## Calculated volume per atom and formation energy of crystals of space group P4/mbm that contain lead

The following table holds calculated volume per atom and formation energy for 7 crystals of space group P4/mbm that contain lead. The calculations used PBE and were run in VASP 6.6.1. The column of mean atomic mass follows from the chemical formula and was not calculated.

```json
[
  {"crystal": "Sm2Mn2Pb", "volume per atom (Å³)": 23.79, "formation energy (eV/atom)": 0.00, "mean atomic mass (u)": 123.6},
  {"crystal": "LiCo2Pb6", "volume per atom (Å³)": 23.61, "formation energy (eV/atom)": 0.14, "mean atomic mass (u)": 152.0},
  {"crystal": "Nd2Fe2Pb", "volume per atom (Å³)": 23.22, "formation energy (eV/atom)": -0.06, "mean atomic mass (u)": 121.5},
  {"crystal": "Dy2Co2Pb", "volume per atom (Å³)": 20.53, "formation energy (eV/atom)": -0.25, "mean atomic mass (u)": 130.0},
  {"crystal": "SrCo9Pb2", "volume per atom (Å³)": 14.77, "formation energy (eV/atom)": 0.23, "mean atomic mass (u)": 86.0},
  {"crystal": "HfPbO3", "volume per atom (Å³)": 14.16, "formation energy (eV/atom)": -2.57, "mean atomic mass (u)": 86.7},
  {"crystal": "NbRuPb2O6", "volume per atom (Å³)": 13.19, "formation energy (eV/atom)": -1.59, "mean atomic mass (u)": 70.4}
]
```

Of the crystals in the table, Sm2Mn2Pb has the largest volume per atom, 23.79 Å³, and NbRuPb2O6 the smallest volume per atom, 13.19 Å³. A larger volume per atom is, for the most part, accompanied by a higher mean atomic mass. Sm2Mn2Pb and LiCo2Pb6 go against this tendency: Sm2Mn2Pb has the larger volume per atom of the two (23.79 Å³ against 23.61 Å³), yet its mean atomic mass, 123.6 u, is lower than that of LiCo2Pb6, 152.0 u.